**The density of states near the Fermi level and change in volume per atom of point defects in crystals that contain titanium**

Calculations with LDA in CP2K give the density of states near the Fermi level and change in volume per atom for each of the 14 point defects in crystals that contain titanium in the table.

```
crystal     crystal structure                                              defect  DOS within 0.4 eV of the Fermi level (states/eV per atom)  change in volume (%)
ZrTiN2                   Cmmm                                              25% Sn                                                      0.312                   4.1
Ti2Se3S                  P3m1                          As-doped, cell of 24 atoms                                                      0.341                  -1.1
ZrTiSi2                Pmn2_1                                            12.5% Ge                                                      0.351                   0.8
TiH2                   I4/mmm                                               25% O                                                      0.363                  11.3
Zr3Ti4N7                 Immm                                            12.5% Sn                                                      0.395                   2.3
Ti2AlN               P6_3/mmc                                              25% Zn                                                      0.434                  -0.3
TiTe2               CdI2 type  5.56% Bi, −1.6% biaxial strain in the (0001) plane                                                      0.515                  -0.1
TiMoN2                   P3m1                                               25% P                                                      0.523                  10.8
TiAl2NiCu4               Pmmm       25% Ge, +1% biaxial strain in the (010) plane                                                      0.561                   0.6
TiCrP                   P-62m                                            16.7% As                                                      0.590                   1.9
Ti3VSi2Ge2               Pmmm     25% Al, −1.6% biaxial strain in the (001) plane                                                      0.680                   0.9
ZrTi2C               P6_3/mmc                                               25% P                                                      0.867                   4.1
Ti3Pb                P6_3/mmc    25% Mg, +1.2% biaxial strain in the (0001) plane                                                      1.238                   0.0
TiCo2             cubic Laves                                            12.5% Sc                                                      1.314                   1.1
```

In this table, the change in volume per atom and the density of states near the Fermi level show no clear relation to each other.